# Calculated lattice parameter a and formation energy of crystals of space group Fddd

Using CP2K with PBE, lattice parameter a and formation energy were computed for 8 crystals of space group Fddd, and these values make up the table below.

```
crystal   a (Å)  formation energy (eV/atom)
K2NbAgS4  5.965                      -1.052
K2VAgS4   5.837                      -0.997
Al2Ru     4.742                      -0.698
NbSi2     4.822                      -0.529
TaSi2     4.800                      -0.457
NbGe2     5.064                      -0.302
TiAl2     5.217                      -0.179
NbAl2     5.170                      -0.152
```

Reading down the column, NbAl2 has the highest formation energy, -0.152 eV/atom, and K2NbAgS4 the lowest, -1.052 eV/atom. Comparing lattice parameter a with formation energy row by row, no consistent pattern appears.